### Films with (0001) faces: surface energy and mean nearest-neighbour distance

I calculated the surface energy and mean nearest-neighbour distance for 7 films with (0001) faces with PET-MAD-S 1.6, using UPET, and list the results below.

| crystal | crystal structure | film | surface energy (J/m²) | mean nearest-neighbour distance (Å) |
|---|---|---|---|---|
| Rh(0001) | hcp | 4.4 Å | 2.401 | 2.603 |
| VSi2(0001) | P6_222 | 12.6 Å | 2.342 | 2.459 |
| TaSi2(0001) | P6_422 | 6.6 Å | 2.284 | 2.553 |
| Ga3Pt2(0001) | P-3m1 | 15.7 Å | 1.247 | 2.552 |
| Lu(0001) | hcp | 13.4 Å | 1.244 | 3.356 |
| Ti3S4(0001) | P6_3/m | 5.0 Å | 0.977 | 2.336 |
| Ag(0001) | P6_3/mmc | 11.7 Å | 0.907 | 2.902 |

The surface energy is highest for Rh(0001) and lowest for Ag(0001). The surface energy and the mean nearest-neighbour distance do not follow each other in any clear way here. Although the surface energy of Ga3Pt2(0001) (1.247 J/m²) is close to that of Lu(0001) (1.244 J/m²), their values of mean nearest-neighbour distance, 2.552 Å and 3.356 Å, are well separated.